## Calculated density, band gap and mean nearest-neighbour distance of crystals of space group Cc

Using Quantum ESPRESSO at the PBE level, we obtained the density, band gap and mean nearest-neighbour distance of 8 crystals of space group Cc, as listed below.

```json
[
  {"crystal": "PdPtSi2", "density (g/cm³)": 9.776, "band gap (eV)": 0.0, "mean nearest-neighbour distance (Å)": 2.4488},
  {"crystal": "ReMoO5", "density (g/cm³)": 7.274, "band gap (eV)": 0.0, "mean nearest-neighbour distance (Å)": 1.8926},
  {"crystal": "Ge2SiN4", "density (g/cm³)": 4.955, "band gap (eV)": 2.4, "mean nearest-neighbour distance (Å)": 1.7938},
  {"crystal": "In4AsP3", "density (g/cm³)": 4.795, "band gap (eV)": 0.2, "mean nearest-neighbour distance (Å)": 2.5879},
  {"crystal": "BaSeS", "density (g/cm³)": 4.276, "band gap (eV)": 1.1, "mean nearest-neighbour distance (Å)": 2.6040},
  {"crystal": "SiGeN2O", "density (g/cm³)": 3.649, "band gap (eV)": 3.7, "mean nearest-neighbour distance (Å)": 1.7077},
  {"crystal": "Ga2S3", "density (g/cm³)": 3.423, "band gap (eV)": 1.7, "mean nearest-neighbour distance (Å)": 2.2728},
  {"crystal": "SiO2", "density (g/cm³)": 2.117, "band gap (eV)": 5.6, "mean nearest-neighbour distance (Å)": 1.6223}
]
```

At 2.6040 Å, the mean nearest-neighbour distance of BaSeS is the largest in the table. That of SiO2, 1.6223 Å, is the smallest. A larger band gap mostly goes together with a smaller mean nearest-neighbour distance. Exceptions do occur. BaSeS has a larger band gap than ReMoO5 (1.1 eV against 0.0 eV), yet its mean nearest-neighbour distance is larger (2.6040 Å against 1.8926 Å).